# Formation energies for a set of crystals that contain calcium

So far, 7 crystals that contain calcium have been calculated with optB86b-vdW in VASP, and their formation energies are listed in the table. As for the mean atomic mass, it is given by the formula rather than computed.

```
crystal           structure  formation energy (eV/atom)  mean atomic mass (u)
CaTiO3     cubic perovskite                      -3.350                 27.19
Ca2ZnO3               P-6m2                      -2.512                 32.26
Ca2TiSnO6              Pmm2                      -2.843                 34.27
Na2CaIN              P4/mmm                      -0.793                 45.39
K2CaIN               P4/mmm                      -0.721                 51.84
CaAg2IN              P4/mmm                      -0.384                 79.34
CaPt6B2              P6/mmm                      -0.541                136.91
```

For formation energy, the range runs from -3.350 eV/atom for CaTiO3 up to -0.384 eV/atom for CaAg2IN. Looking across the table, formation energy and mean atomic mass tend to rise together, although the trend is not strict.

The trend does not hold for Ca2ZnO3 and Ca2TiSnO6. Although Ca2ZnO3 has the higher formation energy (-2.512 eV/atom against -2.843 eV/atom), its mean atomic mass is lower: 32.26 u against 34.27 u. Averaged over the 3 crystals that contain oxygen, the formation energy is -2.902 eV/atom, compared with -0.610 eV/atom for all others.